## Computed elastic constant C33, volume per atom and density for crystals of three elements

Calculated values of elastic constant C33, volume per atom and density are given below for 17 crystals of three elements. All calculations were performed with MACE-MPA-0 in MACE.

| crystal | structure | C33 (GPa) | volume per atom (Å³) | density (g/cm³) |
|---|---|---|---|---|
| Mn2Co3Pt3 | P-4m2 | 293 | 13.50 | 13.4 |
| AlTlNi2 | P4/mmm | 167 | 14.50 | 10.0 |
| Ti2ZnPt | P4/mmm | 177 | 15.71 | 9.4 |
| HfTiC2 | P4/mmm | 536 | 11.57 | 9.0 |
| LaGd3O6 | P3m1 | 150 | 14.96 | 7.8 |
| Zr4CoAg | I422 | 164 | 20.02 | 7.3 |
| Al2CoAg | P4mm | 147 | 14.43 | 6.4 |
| La4Zr3O12 | R-3 | 145 | 14.11 | 6.3 |
| ZrTiN2 | P4/mmm | 480 | 11.13 | 6.2 |
| SrCeO3 | P3m1 | 111 | 15.72 | 5.8 |
| CsAsO2 | P6_3/mmc | 129 | 17.30 | 5.8 |
| NbSiO4 | R-3m | 424 | 9.32 | 5.5 |
| ScGa3O6 | P-3m1 | 259 | 11.00 | 5.3 |
| MgSnN2 | I-42d | 192 | 14.41 | 4.9 |
| SrTiO3 | R3m | 237 | 12.37 | 4.9 |
| MgVN2 | P3m1 | 307 | 10.51 | 4.1 |
| Ti2CN4 | P-3m1 | 284 | 10.69 | 3.6 |

The elastic constant C33 is highest for HfTiC2 and lowest for SrCeO3, with values of 536 GPa and 111 GPa respectively. Where the elastic constant C33 is higher, the volume per atom is usually smaller. One exception is given by Ti2ZnPt and La4Zr3O12, with values of elastic constant C33 of 177 GPa and 145 GPa and values of volume per atom of 15.71 Å³ and 14.11 Å³. Here the crystal with the higher elastic constant C33, Ti2ZnPt, has the larger volume per atom. The 5 crystals that contain titanium have a mean elastic constant C33 of 343 GPa, against 207 GPa for the remaining crystals.